Crystals that contain magnesium: maximum zone-centre phonon frequency without LO shift and mean nearest-neighbour distance

The table lists the maximum zone-centre phonon frequency without LO shift and mean nearest-neighbour distance of 9 crystals that contain magnesium, calculated with PBE in VASP.

| crystal | structure | max. phonon at Γ, no LO shift (cm⁻¹) | mean nearest-neighbour distance (Å) |
|---|---|---|---|
| Mg2ZnCdSe4 | P4mm | 232.28 | 2.72 |
| MgPbS2 | R3m | 313.33 | 2.57 |
| MgMnO2 | R-3m | 505.19 | 2.16 |
| Mg3CuO4 | Pm-3m | 507.92 | 2.12 |
| Mg3ZnO4 | Cm | 530.61 | 1.99 |
| Mg3SnO4 | Cmmm | 536.11 | 2.19 |
| MgZn2O3 | P3m1 | 565.08 | 2.00 |
| MgZn3CdO5 | R3m | 600.51 | 2.01 |
| MgZrF6 | Fm-3m | 634.06 | 2.01 |

The largest mean nearest-neighbour distance in the table belongs to Mg2ZnCdSe4 (2.72 Å), the smallest to Mg3ZnO4 (1.99 Å). Crystals with a larger mean nearest-neighbour distance tend to have a lower maximum zone-centre phonon frequency without LO shift. Despite a mean nearest-neighbour distance of 2.01 Å, larger than the 1.99 Å of Mg3ZnO4, MgZn3CdO5 has a maximum zone-centre phonon frequency without LO shift of 600.51 cm⁻¹, which is higher than the 530.61 cm⁻¹ of Mg3ZnO4.